### Calculated values: work function, band gap and surface energy of films with (11-20) faces

All values below are calculated results, not measurements: work function, band gap and surface energy of 17 films with (11-20) faces, obtained with r2SCAN using VASP.

```
crystal          crystal structure    film  work function (eV)  band gap (eV)  surface energy (J/m²)
KCrS2(11-20)                  R-3m   3.6 Å                3.46           0.00                   0.43
PdSe(11-20)              NiAs type   5.7 Å                5.03           0.00                   0.56
In3Pd2(11-20)                P-3m1   6.8 Å                4.38           0.00                   0.92
NbS(11-20)                 WC type   4.9 Å                3.93           0.00                   1.04
SrPdP(11-20)              P6_3/mmc   4.1 Å                3.12           0.00                   1.05
Ag(11-20)                 P6_3/mmc   5.7 Å                4.09           0.00                   1.09
ThPd2H2(11-20)              P6/mmm   9.2 Å                3.85           0.00                   1.15
Sc4GaPt3(11-20)               R-3m  11.6 Å                3.76           0.00                   1.23
Si6GeC(11-20)                  R3m   5.5 Å                5.09           0.00                   1.28
Al3Ir(11-20)                  R-3m   5.8 Å                4.45           0.00                   1.60
Nb2SbC(11-20)             P6_3/mmc   8.3 Å                4.17           0.00                   1.90
HfMoN2(11-20)                P-6m2   8.8 Å                4.12           0.00                   2.34
HfBe2(11-20)                P6/mmm   3.8 Å                4.24           0.00                   2.56
RuMo(11-20)                WC type   4.1 Å                3.97           0.00                   2.74
TaNbCN(11-20)                 P3m1   7.4 Å                4.34           0.00                   2.88
TaN(11-20)                 WC type  13.2 Å                4.59           0.00                   3.47
WN2(11-20)                   P-6m2   7.2 Å                3.81           0.00                   3.73
```

The surface energy of WN2(11-20) is the highest in the set (3.73 J/m²), and that of KCrS2(11-20) is the lowest (0.43 J/m²). Knowing the work function of a crystal here tells you little about its surface energy.